For 10 films with (100) faces that contain silicon, the work function, mean nearest-neighbour distance and density of states near the Fermi level were calculated with PBEsol, using VASP, and are collected in the table below.

```
crystal          crystal structure                    film  work function (eV)  mean nearest-neighbour distance (Å)  DOS within 0.2 eV of the Fermi level (states/eV per atom)
Ti2Ni2SiGe(100)             Pmn2_1                   7.3 Å               4.496                                 2.36                                                        1.0
TiVSi2(100)                      –   7 Å, V at the surface               4.182                                 2.53                                                        0.9
Ti2Ag2SiGe(100)             Pmn2_1                   3.8 Å               4.191                                 2.57                                                        0.8
TiMnSi2(100)                Pmn2_1                   7.5 Å               4.487                                 2.38                                                        0.8
TiTaSi3Ge(100)                  C2                   6.3 Å               4.380                                 2.56                                                        0.6
NiSi(100)                     Pmmn                   5.9 Å               4.968                                 2.29                                                        0.4
SiC(100)                      Ama2                   5.7 Å               4.628                                 1.69                                                        0.3
Si2Ge2SnC(100)                Imm2                   7.2 Å               4.766                                 2.18                                                        0.3
Pt2SiGe(100)                  Pmma                   7.3 Å               4.949                                 2.46                                                        0.3
CoNi2PtSi8(100)                  –  8 Å, Pt at the surface               4.874                                 2.31                                                        0.1
```

With 4.968 eV, the work function of NiSi(100) is the largest in the table. The work function of TiVSi2(100), 4.182 eV, is the smallest. The density of states near the Fermi level mostly runs against the work function: crystals with a larger work function generally show a lower density of states near the Fermi level. Compare Ti2Ni2SiGe(100) with Ti2Ag2SiGe(100): the work function is larger for Ti2Ni2SiGe(100) (4.496 eV) than for Ti2Ag2SiGe(100) (4.191 eV), while the density of states near the Fermi level of Ti2Ni2SiGe(100) (1.0 states/eV per atom) is higher than that of Ti2Ag2SiGe(100) (0.8 states/eV per atom). This is an exception to the tendency. The 5 crystals that contain titanium have a mean work function of 4.347 eV. For the others, the mean is 4.837 eV.